Crystals of space group P4mm compared by maximum zone-centre phonon frequency without LO shift and elastic constant C12

For 14 crystals of space group P4mm, the maximum zone-centre phonon frequency without LO shift and elastic constant C12 were calculated with UPET at the PET-OMat-S level and are given in the table. The mean atomic mass is not a result of the calculations. It follows directly from the chemical formula.

| crystal | max. phonon at Γ, no LO shift (cm⁻¹) | mean atomic mass (u) | C12 (GPa) |
|---|---|---|---|
| CaV2C2 | 685.7 | 33 | 50 |
| Al2CuRh | 340.5 | 55 | 161 |
| TiCoCu2 | 270.5 | 58 | 171 |
| ZrTaNb2N4 | 571.8 | 64 | 281 |
| Al3CoPtRh | 384.4 | 73 | 160 |
| Al2CuPt | 310.8 | 78 | 73 |
| Al3CuPd3Pt | 308.4 | 82 | 160 |
| CuRuMo2 | 218.0 | 89 | 214 |
| Ta2CrWN2 | 586.1 | 104 | 267 |
| TaCuRhRu | 211.7 | 112 | 212 |
| PtIrSiGe | 327.1 | 122 | 188 |
| Mn3Ir3Sn2 | 234.2 | 122 | 68 |
| Au5Pd3 | 185.1 | 163 | 121 |
| Au5Pt3 | 160.5 | 196 | 133 |

With 685.7 cm⁻¹, CaV2C2 has the highest maximum zone-centre phonon frequency without LO shift in the table, while Au5Pt3 has the lowest, 160.5 cm⁻¹. Crystals with a higher maximum zone-centre phonon frequency without LO shift mostly have a lower mean atomic mass. The trend is broken by Ta2CrWN2 and TiCoCu2. With 586.1 cm⁻¹, Ta2CrWN2 has a higher maximum zone-centre phonon frequency without LO shift than TiCoCu2 with 270.5 cm⁻¹, but the mean atomic mass of Ta2CrWN2 (104 u) is higher than that of TiCoCu2 (58 u). Separating the 3 crystals that contain tantalum from the others gives mean maximum zone-centre phonon frequencies without LO shift of 456.5 cm⁻¹ and 311.4 cm⁻¹, respectively.

Not all of these crystals are necessarily possible to make, and this is not shown by calculations of this kind. Some exist only on paper.